For 12 crystals of four elements, the band gap, elastic constant C11 and shear modulus were computed with PBEsol using GPAW, and the results are given in the table. The chemical formula fixes the mean atomic mass, so this quantity requires no calculation.

| crystal | mean atomic mass (u) | band gap (eV) | C11 (GPa) | shear modulus (GPa) |
|---|---|---|---|---|
| K2NaScF6 (Fm-3m) | 26.0 | 6.88 | 94.1 | 25 |
| Ga2CdSiAs4 (I-42m) | 72.5 | 0.34 | 104.9 | 37 |
| Rb2KAsF6 (Fm-3m) | 39.9 | 4.49 | 79.0 | 11 |
| AlGaCdS4 (I-4) | 48.2 | 2.36 | 60.8 | 22 |
| K2NaInF6 (Fm-3m) | 33.0 | 5.45 | 90.1 | 23 |
| SrHf2PbO6 (P4/mmm) | 74.8 | 3.15 | 386.4 | 99 |
| K2GaInSe4 (I-42m) | 72.3 | 1.93 | 42.3 | 15 |
| WMoSi2Ge2 (P4mm) | 80.2 | 0.00 | 385.5 | 169 |
| KLaZr2O6 (P4/mmm) | 45.6 | 2.99 | 310.1 | 87 |
| Ba2WMoO6 (Fm-3m) | 65.0 | 0.00 | 347.9 | 97 |
| TiAlWMo (P4mm) | 88.7 | 0.00 | 312.3 | 97 |
| SrAlSnH (P3m1) | 58.6 | 0.63 | 119.4 | 34 |

Values of the shear modulus extend from 169 GPa in the case of WMoSi2Ge2 to 11 GPa in the case of Rb2KAsF6. As a rule, though with some exceptions, the elastic constant C11 is higher for crystals whose shear modulus is higher. Compared with SrAlSnH, Ga2CdSiAs4 has a higher shear modulus (37 GPa versus 34 GPa) but a lower elastic constant C11 (104.9 GPa versus 119.4 GPa), contrary to the general pattern. Averaged over the 3 crystals that contain molybdenum, the shear modulus is 121 GPa. The remaining crystals give a mean of 39 GPa.